Calculated band gap, effective electron mass and mean nearest-neighbour distance for crystals that contain scandium

For 14 crystals that contain scandium I calculated the band gap, effective electron mass and mean nearest-neighbour distance with LAK, using VASP, and collected the results below. The mean atomic mass column isn't a calculated result. It follows directly from the formula.

| crystal | structure | band gap (eV) | electron mass (mₑ) | mean nearest-neighbour distance (Å) | mean atomic mass (u) |
|---|---|---|---|---|---|
| ScInN2 | P4/mmm | 1.3 | 0.15 | 2.303 | 46.9 |
| ScGaIn4N6 | P3 | 1.4 | 0.19 | 2.085 | 54.8 |
| Sc2ZnSnN4 | Pm | 1.4 | 0.22 | 2.074 | 41.3 |
| YSc2InN4 | P2/m | 1.4 | 0.36 | 2.310 | 43.7 |
| BaSrScBiO6 | R3 | 2.3 | 0.61 | 2.225 | 57.5 |
| ScTaSn2O6 | Fm-3m | 2.5 | 0.29 | 2.185 | 55.9 |
| ScGaO3 | R3m | 2.7 | 0.30 | 2.051 | 32.5 |
| ScInO3 | P3m1 | 2.8 | 0.37 | 2.138 | 41.6 |
| La2ScInO6 | Fm-3m | 3.1 | 0.74 | 2.224 | 53.4 |
| La2ScGaO6 | Fm-3m | 3.6 | 0.65 | 2.139 | 48.8 |
| GdScO3 | P3m1 | 4.0 | 1.05 | 2.195 | 50.0 |
| KScZr2O6 | Pmm2 | 4.1 | 0.83 | 2.087 | 36.2 |
| LuSc2AlO6 | P-6m2 | 4.2 | 0.63 | 2.023 | 38.8 |
| ScAl3N4 | Cm | 4.2 | 1.12 | 1.912 | 22.7 |

Band gap and effective electron mass tend to move together here. The crystals with a larger band gap mostly show a larger effective electron mass. LuSc2AlO6 and GdScO3 go against this. LuSc2AlO6 has the larger band gap of the two (4.2 eV against 4.0 eV), yet its effective electron mass is smaller: 0.63 mₑ against 1.05 mₑ.